The table below lists the lattice parameter a, density, formation energy and net spin moment per atom of 10 crystals with the cubic perovskite structure that contain oxygen, all calculated with PBEsol in VASP 6.6.1.

```
crystal   a (Å)  density (g/cm³)  formation energy (eV/atom)  net moment per atom (μB)
EuTiO3   3.8788              7.1                     -3.2966                      1.36
GdTiO3   3.8630              7.3                     -3.2101                      1.31
EuNbO3   4.0051              7.6                     -2.9237                      1.36
NdGaO3   3.8260              7.8                     -2.6067                      0.60
GdGaO3   3.8075              8.3                     -2.6008                      1.40
BaCrO3   3.8841              6.7                     -2.4366                      0.40
SrCoO3   3.7745              6.0                     -1.8289                      0.49
MgMnO3   3.6679              4.3                     -1.7891                      0.60
BiFeO3   3.7999              9.5                     -1.1802                      0.54
AlCoO3   3.6099              4.7                     -0.9066                      0.16
```

The net spin moment per atom and the formation energy tend to move in opposite directions: where the net spin moment per atom is larger, the formation energy is usually lower. One exception is GdGaO3 compared with GdTiO3. Its net spin moment per atom of 1.40 μB exceeds the 1.31 μB of GdTiO3, while its formation energy of -2.6008 eV/atom is higher than the -3.2101 eV/atom of GdTiO3. A second exception appears when MgMnO3 is compared with BaCrO3. MgMnO3 has the larger net spin moment per atom (0.60 μB against 0.40 μB), yet its formation energy of -1.7891 eV/atom is higher than the -2.4366 eV/atom found for BaCrO3. The net spin moment per atom ranges from 0.16 μB for AlCoO3 up to 1.40 μB for GdGaO3.